Using the unnamed code with PBEsol, I obtained surface energy and work function for 10 films with (11-20) faces that contain carbon. These are listed in the table.

| crystal | crystal structure | film | surface energy (J/m²) | work function (eV) |
|---|---|---|---|---|
| TiTaC2(11-20) | R-3m | 4.6 Å | 4.013 | 4.05 |
| ZrNb3C4(11-20) | R-3m | 6.4 Å | 3.396 | 3.87 |
| TiAl2W3C2(11-20) | P3m1 | 7.5 Å | 2.834 | 4.06 |
| TiAlMoC(11-20) | P-3m1 | 4.5 Å | 2.788 | 3.87 |
| SiC(11-20) | R-3m | 7.7 Å | 2.636 | 4.90 |
| TaSiC2(11-20) | R3m | 8.0 Å | 2.087 | 4.18 |
| Si3GeSn2C4(11-20) | R3m | 5.1 Å | 1.412 | 4.77 |
| Si4GeC(11-20) | P3m1 | 7.2 Å | 0.872 | 4.77 |
| Si3Ge2SnC2(11-20) | P3m1 | 5.4 Å | 0.821 | 4.80 |
| Si3Ge3Sn2C2(11-20) | R3m | 3.7 Å | 0.533 | 4.51 |

I find the highest surface energy for TiTaC2(11-20) (4.013 J/m²) and the lowest for Si3Ge3Sn2C2(11-20) (0.533 J/m²). As a rule, the surface energy is lower where the work function is larger, though not in every case. SiC(11-20) and Si3Ge3Sn2C2(11-20) are an exception. SiC(11-20) has the larger work function (4.90 eV against 4.51 eV). Yet its surface energy is higher, at 2.636 J/m² against 0.533 J/m². The 4 crystals that contain germanium have a mean surface energy of 0.909 J/m². The others have a mean of 2.959 J/m².